Degree of spin polarisation near the Fermi level and lattice parameter a for a set of crystals of the CsCl type

For 9 crystals of the CsCl type, the degree of spin polarisation near the Fermi level and lattice parameter a were calculated with PBEsol. The calculations were run in GPAW, and the results are collected in the table below.

| crystal | degree of spin polarisation (%) | a (Å) |
|---|---|---|
| FePt | 81 | 3.02 |
| CeTe | 79 | 3.79 |
| MnIr | 78 | 3.00 |
| MnRh | 76 | 3.00 |
| CoOs | 64 | 2.90 |
| MnNi | 63 | 2.87 |
| VPt | 43 | 3.08 |
| MgMn | 37 | 3.18 |
| NbCo | 13 | 3.04 |

No clear trend connects the lattice parameter a with the degree of spin polarisation near the Fermi level here. The degree of spin polarisation near the Fermi level ranges from 13 % for NbCo to 81 % for FePt.